Listed below are 7 single layers, each with its electron affinity, maximum atomic spin moment and ionisation energy as calculated with PBEsol in VASP 6.6.1. Structural relaxation preceded these calculations and was done with PBE.

| crystal | electron affinity (eV) | max. spin moment of an atom (μB) | ionisation energy (eV) |
|---|---|---|---|
| Cr3CoS4Br4 | 5.726 | 2.9 | 5.8 |
| CrCoS2Br2 | 5.694 | 2.8 | 5.7 |
| CrSBr | 5.468 | 2.9 | 5.8 |
| MnPO3 | 5.437 | 4.5 | 6.8 |
| MnPS3 | 5.269 | 4.3 | 5.3 |
| MnZnCl4 | 4.590 | 4.4 | 6.4 |
| MgMnZn2Cl8 | 4.357 | 4.4 | 6.4 |

A larger maximum atomic spin moment is, for the most part, accompanied by a higher ionisation energy. For MnPS3, the maximum atomic spin moment of 4.3 μB exceeds the 2.9 μB of Cr3CoS4Br4, yet its ionisation energy is lower, 5.3 eV against 5.8 eV, contrary to the trend. Between CrCoS2Br2 and MnPO3 lies the full spread in maximum atomic spin moment, from 2.8 μB to 4.5 μB. For the 3 crystals that contain bromine, the maximum atomic spin moment averages 2.9 μB, whereas the other crystals average 4.4 μB.